Calculated density of states near the Fermi level, change in volume per atom and distance to the site's neighbours for point defects in crystals that contain selenium

The table lists the density of states near the Fermi level, change in volume per atom and distance to the site's neighbours of 10 point defects in crystals that contain selenium, all calculated with PBE in VASP 6.6.1.

<table>
<tr><th>crystal</th><th>crystal structure</th><th>defect</th><th>DOS within 0.4 eV of the Fermi level (states/eV per atom)</th><th>change in volume (%)</th><th>mean distance to neighbours (Å)</th></tr>
<tr><td>FeSe</td><td>NiAs type</td><td>12.5% As</td><td>1.111</td><td>−1.28</td><td>2.511</td></tr>
<tr><td>PdSe2</td><td>Pa-3</td><td>25% Co</td><td>0.622</td><td>−5.36</td><td>2.433</td></tr>
<tr><td>Ti3SeS2</td><td>P-6m2</td><td>Mn-doped, cell of 24 atoms</td><td>0.438</td><td>0.21</td><td>2.560</td></tr>
<tr><td>InCuSe2</td><td>R3m</td><td>12.5% I</td><td>0.274</td><td>4.33</td><td>3.068</td></tr>
<tr><td>YSe</td><td>rock salt</td><td>S-doped, cell of 32 atoms</td><td>0.516</td><td>−0.66</td><td>2.740</td></tr>
<tr><td>Cr2CuSe4</td><td>spinel</td><td>In-doped, cell of 28 atoms</td><td>0.259</td><td>4.12</td><td>2.593</td></tr>
<tr><td>CoSe2</td><td>Pa-3</td><td>12.5% Cl</td><td>0.625</td><td>0.14</td><td>2.527</td></tr>
<tr><td>Cd2SeS</td><td>R-3m</td><td>25% As</td><td>0.233</td><td>1.34</td><td>2.886</td></tr>
<tr><td>AgSnSe2</td><td>R-3m</td><td>Ga-doped, cell of 28 atoms</td><td>0.273</td><td>−1.74</td><td>2.737</td></tr>
<tr><td>PtTeSe</td><td>P-3m1</td><td>Nb-doped, cell of 24 atoms</td><td>0.271</td><td>15.62</td><td>2.808</td></tr>
</table>

As the distance to the site's neighbours grows, the change in volume per atom tends to grow with it, though not in every case. An exception appears between Ga-doped AgSnSe2 (distance to the site's neighbours 2.737 Å, change in volume per atom −1.74 %) and CoSe2 with 12.5% Cl (distance to the site's neighbours 2.527 Å, change in volume per atom 0.14 %). The distance to the site's neighbours is larger for Ga-doped AgSnSe2, but its change in volume per atom is smaller. S-doped YSe and Mn-doped Ti3SeS2 do not follow the tendency either. S-doped YSe reaches the larger distance to the site's neighbours of the two (2.740 Å against 2.560 Å), yet its change in volume per atom (−0.66 %) is smaller than that of Mn-doped Ti3SeS2 (0.21 %). At the top of the change in volume per atom range stands Nb-doped PtTeSe with 15.62 %. At the bottom stands PdSe2 with 25% Co with −5.36 %.